### Calculated maximum atomic spin moments for crystals of two elements

Calculated with PBE in FLEUR: maximum atomic spin moments for 8 crystals of two elements. Mean atomic mass is taken from the formula alone.

```
crystal    structure  max. spin moment of an atom (μB)  mean atomic mass (u)
CoW7           Im-3m                               1.4                   168
Ru2Ge3        I4/mmm                               0.4                    84
PrHg2         P6/mmm                               2.4                   181
ErS      zinc blende                               2.2                   100
NiIr2      CdI2 type                               0.1                   148
Co2Pd       P6_3/mmc                               2.0                    75
Tb3Al     Cu3Au type                               5.9                   126
FePd3           Pmmn                               3.3                    94
```

Sorting by maximum atomic spin moment gives no clear trend in mean atomic mass. Tb3Al has the largest maximum atomic spin moment at 5.9 μB. NiIr2 has the smallest maximum atomic spin moment at 0.1 μB.